For 8 crystals that contain niobium, we calculated the density of states near the Fermi level, volume per atom, density and formation energy with PBEsol, running VASP. Here is what came out.

| crystal | structure | DOS within 0.2 eV of the Fermi level (states/eV per atom) | volume per atom (Å³) | density (g/cm³) | formation energy (eV/atom) |
|---|---|---|---|---|---|
| Ti2NbCN2 | Immm | 0.36 | 9.907 | 6.39 | -1.45 |
| Ti2NbCN2 | Imm2 | 0.37 | 9.923 | 6.38 | -1.46 |
| Nb5CN4 | P-6m2 | 0.30 | 10.754 | 8.22 | -1.17 |
| Zr2Hf2NbN5 | Cm | 0.27 | 11.351 | 10.27 | -1.84 |
| Nb2Co7 | C2/m | 1.49 | 11.598 | 9.52 | -0.14 |
| Nb3Cu | Cu3Au type | 1.22 | 16.081 | 8.84 | 0.14 |
| TaNbP8 | P4/mmm | 0.34 | 16.267 | 5.33 | -0.31 |
| NbAlTlAs2 | P-4m2 | 0.44 | 23.495 | 6.70 | -0.05 |

- Where the volume per atom is larger, the formation energy is usually higher too.
- Compare Zr2Hf2NbN5 with Ti2NbCN2 (Immm). The volume per atom is larger for Zr2Hf2NbN5 (11.351 Å³ against 9.907 Å³), but the formation energy of Zr2Hf2NbN5 is lower (-1.84 eV/atom against -1.45 eV/atom).
- Of the crystals in the table, NbAlTlAs2 has the largest volume per atom, at 23.495 Å³, and Ti2NbCN2 (Immm) the smallest, at 9.907 Å³.